For 11 crystals of space group C2/m that contain tellurium I calculated the Poisson's ratios with PET-OMAD-S, using UPET, and the following table sets out the results. Unlike the other values, the mean atomic mass follows from the chemical formula and not from the calculations. I should add that calculations of this kind cannot show whether every crystal here can be made. Some exist only on paper.

```
crystal,mean atomic mass (u),Poisson's ratio
YTlTeS,113,0.259
WSnTeSe3,111,0.269
Pb4Te2SeS,149,0.270
Ge4Te2SeS,82,0.271
GeSn2Te4,117,0.271
NaTlSb2Te4,123,0.272
Pb6Te2SeS3,139,0.294
Cd4TeSe2S,96,0.297
ZnSn2Pb3Te6,141,0.297
Cd8TeSe7,99,0.301
Sn4Te2SeS,105,0.304
```

I find the highest Poisson's ratio for Sn4Te2SeS, at 0.304, and the lowest for YTlTeS, at 0.259. Knowing the Poisson's ratio of a crystal in this table tells us little about its mean atomic mass. I find no consistent direction in the Poisson's ratio along Ge4Te2SeS 0.271, Sn4Te2SeS 0.304, Pb4Te2SeS 0.270, although one element simply moves down its group. With 0.269 and 0.270, WSnTeSe3 and Pb4Te2SeS are almost equal in Poisson's ratio. Their mean atomic mass, however, is 111 u and 149 u.